Calculated mean nearest-neighbour distance, work function and density of states near the Fermi level are given here for 10 films with (100) faces. The method is PBEsol, and the program is VASP.

| crystal | crystal structure | film | mean nearest-neighbour distance (Å) | work function (eV) | DOS within 0.2 eV of the Fermi level (states/eV per atom) |
|---|---|---|---|---|---|
| Hf2Cu(100) | I4/mmm | 4.7 Å | 2.7359 | 3.67 | 1.5 |
| NiAg2Sn(100) | P4/nmm | 8.4 Å | 2.6310 | 4.48 | 0.4 |
| Pt2SiGe(100) | Pmn2_1 | 7.3 Å | 2.4026 | 4.88 | 0.4 |
| HfNi4W(100) | C2/m | 11.7 Å | 2.5063 | 4.98 | 0.7 |
| Ta2WMo2(100) | C2/m | 6.5 Å | 2.6228 | 4.10 | 1.2 |
| PdPtSi(100) | C2/m | 6.5 Å | 2.3956 | 4.72 | 0.3 |
| HfTa2O6(100) | I4/mmm | 5.3 Å | 2.0899 | 3.04 | 0.6 |
| RhRu5(100) | C2/m | 6.5 Å | 2.6044 | 5.30 | 1.0 |
| Nb2AsP(100) | Imm2 | 10.1 Å | 2.4854 | 4.63 | 0.6 |
| Ti5MoN6(100) | C2/m | 8.9 Å | 2.0431 | 3.49 | 0.5 |

At 5.30 eV, RhRu5(100) has the largest work function in the table. At the other end stands HfTa2O6(100), with 3.04 eV. Sorting the table by the mean nearest-neighbour distance does not bring the work functions into any clear order. The mean nearest-neighbour distance hardly separates Ta2WMo2(100) (2.6228 Å) from RhRu5(100) (2.6044 Å). The work function does, at 4.10 eV against 5.30 eV.